**Calculated change in volume per atom and distance to the site's neighbours for molybdenum-doped crystals**

Below are calculated values of the change in volume per atom and distance to the site's neighbours for 18 molybdenum-doped crystals, obtained with SevenNet-l3i5 in SevenNet.

| crystal | crystal structure | defect | change in volume (%) | mean distance to neighbours (Å) |
|---|---|---|---|---|
| LiV2O5 | Pnma | Mo-doped, cell of 32 atoms | 1.575 | 1.772 |
| VFeO4 | Cmcm | Mo-doped, cell of 36 atoms | 1.585 | 1.799 |
| Na2WO4 | spinel | Mo-doped, cell of 28 atoms | -0.228 | 1.805 |
| CaWO4 | I4_1/a | Mo-doped, cell of 24 atoms | 0.001 | 1.808 |
| Na3VO4 | I-42m | Mo-doped, +2.4% biaxial strain in the (001) plane, cell of 32 atoms | 2.265 | 1.816 |
| LiBiF6 | R-3 | Mo-doped, cell of 32 atoms | -0.792 | 1.890 |
| Ca2Nb2O7 | Fd-3m | Mo-doped, cell of 44 atoms | -0.203 | 1.985 |
| LaAlO3 | R-3c | Mo-doped, cell of 40 atoms | 3.500 | 2.098 |
| HfO2 | P2_1/c | Mo-doped, cell of 24 atoms | 0.077 | 2.170 |
| CdSe | wurtzite | Mo-doped, cell of 36 atoms | -1.147 | 2.393 |
| SnS | Pnma | Mo-doped, cell of 32 atoms | 0.537 | 2.411 |
| AlFe3 | Fm-3m | Mo-doped, cell of 32 atoms | -0.498 | 2.511 |
| NbCoPb | half-Heusler | Mo-doped, cell of 24 atoms | 0.310 | 2.552 |
| AlNi | CsCl type | Mo-doped, cell of 32 atoms | 1.688 | 2.559 |
| Ti3NbSi8 | Cm | Mo-doped, cell of 24 atoms | -0.366 | 2.657 |
| TiRu | CsCl type | Mo-doped, cell of 32 atoms | 0.227 | 2.682 |
| VRh | P4/mmm | Mo-doped, cell of 32 atoms | 0.561 | 2.706 |
| Hf3Nb2Al3 | P6_3/mcm | Mo-doped, cell of 32 atoms | -0.859 | 2.720 |

Within this table, the change in volume per atom and the distance to the site's neighbours show no clear relation to each other. Averaged over the 8 crystals that contain oxygen, the distance to the site's neighbours is 1.907 Å, whereas the remaining crystals average 2.508 Å.